This memo covers 8 point defects in crystals that contain barium. For each one the table gives the outward shift of the neighbours, defect formation energy and maximum shift of a host atom, calculated with PBEsol in VASP 6.6.1.

| crystal | crystal structure | defect | mean outward shift of neighbours (Å) | defect formation energy (eV) | max. shift of a host atom (Å) |
|---|---|---|---|---|---|
| Ba2ZrPbO6 | Fm-3m | Pb-on-Ba antisite, cell of 40 atoms | -0.01 | 4.46 | 0.01 |
| BaSnO3 | cubic perovskite | Ba vacancy, cell of 34 atoms | 0.13 | 8.96 | 0.15 |
| Ba2CuHgO4 | P4/mmm | Hg-on-Ba antisite, cell of 32 atoms | -0.01 | 6.25 | 0.05 |
| BaTiO3 | P4mm | Ti-on-Ba antisite, cell of 40 atoms | -0.05 | 2.58 | 0.19 |
| Ba2TiNbO6 | P4/mmm | O vacancy (next to 2 Nb), cell of 29 atoms | 0.04 | 6.58 | 0.05 |
| Ba3Ti2TaO9 | P4/mmm | O vacancy (site 2 of 4), cell of 29 atoms | 0.09 | 6.32 | 0.09 |
| BaZr2PbO6 | Amm2 | O vacancy (site 3 of 4), cell of 29 atoms | 0.12 | 4.91 | 0.45 |
| BaAu2 | P6/mmm | Ba vacancy, cell of 35 atoms | 0.01 | 3.50 | 0.07 |

The data show a positive link between outward shift of the neighbours and defect formation energy, although some crystals may not follow it. Not every crystal fits. Compared with the O vacancy in Ba2TiNbO6, the O vacancy in BaZr2PbO6 has a larger outward shift of the neighbours (0.12 Å versus 0.04 Å) but a lower defect formation energy (4.91 eV versus 6.58 eV). The outward shift of the neighbours ranges from -0.05 Å for the Ti-on-Ba antisite in BaTiO3 to 0.13 Å for the Ba vacancy in BaSnO3.

Defect energies are given for neutral defects, with atoms exchanged with the pure elements.